**The substitution energy, maximum gap near the Fermi level and change in volume per atom of point defects in crystals that contain phosphorus**

The following table lists 11 point defects in crystals that contain phosphorus together with their substitution energy, maximum gap near the Fermi level and change in volume per atom, values that were obtained from r2SCAN+rVV10 calculations carried out in the unnamed code.

```
crystal      crystal structure                      defect  substitution energy (eV)  max. gap near the Fermi level (eV)  change in volume (%)
AlPO4                      I-4  Ge-doped, cell of 30 atoms                       6.7                                 3.7                 0.403
AlGa3P4                  P-43m  Si-doped, cell of 32 atoms                       1.7                                 1.8                -0.847
Al3Ga4As5P2                R3m  Si-doped, cell of 42 atoms                       1.8                                 1.3                -0.040
Cu2AgPS4                 I-42m  Hg-doped, cell of 32 atoms                       2.2                                 1.2                 3.785
Cd2Si2As3P                  C2  Ge-doped, cell of 32 atoms                       1.5                                 0.8                 0.986
Ba3P4                     Fdd2   Y-doped, cell of 28 atoms                       0.6                                 0.6                -3.233
Cu3PSe4                 Pmn2_1  Ag-doped, cell of 32 atoms                       0.2                                 0.4                 1.652
In3AgP2Se2               P-4m2  Tl-doped, cell of 32 atoms                       1.1                                 0.3                 0.389
RuP2                      Pnnm  Rh-doped, cell of 24 atoms                       0.3                                 0.3                 0.186
CdGeP2                   I-42d  Co-doped, cell of 32 atoms                       1.2                                 0.3                -1.568
Ga6P5N                      Cm  Sn-doped, cell of 36 atoms                       1.2                                 0.2                 1.502
```

- As a rough tendency, rather than a strict rule, the substitution energy is higher for those crystals whose maximum gap near the Fermi level is larger.
- An exception can be seen in Ag-doped Cu3PSe4 compared with Sn-doped Ga6P5N, since Ag-doped Cu3PSe4 has a larger maximum gap near the Fermi level (0.4 eV as opposed to 0.2 eV) but a lower substitution energy (0.2 eV as opposed to 1.2 eV).
- Another case runs against the trend. Although the maximum gap near the Fermi level of Y-doped Ba3P4 is larger than that of Co-doped CdGeP2 (0.6 eV versus 0.3 eV), the substitution energy of Y-doped Ba3P4 is lower, at 0.6 eV compared with 1.2 eV.
- The largest maximum gap near the Fermi level in the table is found for Ge-doped AlPO4, namely 3.7 eV, and the smallest for Sn-doped Ga6P5N, namely 0.2 eV.
- Averaging the maximum gap near the Fermi level separately gives 2.3 eV for the 3 crystals that contain aluminium and 0.5 eV for the rest of the table.

All defects are treated as neutral, with their energies given for the exchange of atoms with the pure elements.